Results for crystals of three elements: volume per atom, density and band gap

For 8 crystals of three elements, the volume per atom, density and band gap were calculated with r2SCAN, using VASP 6.6.1, and are collected in the following table. Unlike the other columns, the mean atomic mass follows from the formula and not from the calculations.

```
crystal,volume per atom (Å³),mean atomic mass (u),density (g/cm³),band gap (eV)
Cd8Se5S3 (C2/m),22.070,86.89,6.538,0.16
YHfNi4 (F-43m),14.227,83.69,9.769,0.00
CsW3Cl9 (P-3),26.653,77.19,4.809,0.00
Si5Ge5Pb2 (P3m1),24.221,76.50,5.245,0.00
YVSe4 (I4_1/amd),27.794,75.96,4.538,0.52
ReMoB2 (P2/c),10.177,75.95,12.391,0.00
CaGa2P2 (P6_3/mmc),20.947,48.29,3.829,0.46
HfSi5N8 (Pm),11.373,30.78,4.495,3.42
```

The band gap and the density broadly run in opposite directions: the crystals with a larger band gap mostly have a lower density. An exception is seen with Cd8Se5S3 and CsW3Cl9: Cd8Se5S3 has the larger band gap (0.16 eV against 0.00 eV), yet its density (6.538 g/cm³) is higher than that of CsW3Cl9 (4.809 g/cm³).